For 9 crystals that contain chlorine we list here the mean nearest-neighbour distance, density and band gap, which were obtained from calculations with vdW-DF-cx, carried out in SIESTA 5.4.2. The column of mean atomic masses is derived from the formulae and does not depend on the calculations.

| crystal | structure | mean nearest-neighbour distance (Å) | density (g/cm³) | mean atomic mass (u) | band gap (eV) |
|---|---|---|---|---|---|
| CsCl | CsCl type | 3.486 | 4.3 | 84 | 5.56 |
| RbCl | CsCl type | 3.350 | 3.5 | 60 | 5.37 |
| Cs2NaLaCl6 | Fm-3m | 2.960 | 3.2 | 64 | 4.86 |
| LaCl3 | P6_3/m | 2.949 | 3.9 | 61 | 3.87 |
| Cs2AgSbCl6 | Fm-3m | 2.887 | 3.9 | 71 | 1.26 |
| Ag2BrCl | P4/mmm | 2.812 | 6.1 | 83 | 0.79 |
| AgCl | rock salt | 2.756 | 5.7 | 72 | 1.04 |
| Mn2BiCl | P4mm | 2.515 | 6.5 | 89 | 0.00 |
| SnCl4 | P2/c | 2.440 | 3.2 | 52 | 1.97 |

The band gap broadly follows the mean nearest-neighbour distance, so that crystals whose mean nearest-neighbour distance is larger tend to have a band gap that is larger too. A departure from this tendency is seen for Ag2BrCl and SnCl4. Of the two, Ag2BrCl has the larger mean nearest-neighbour distance, 2.812 Å compared with 2.440 Å, whereas its band gap, 0.79 eV, is smaller than the 1.97 eV of SnCl4.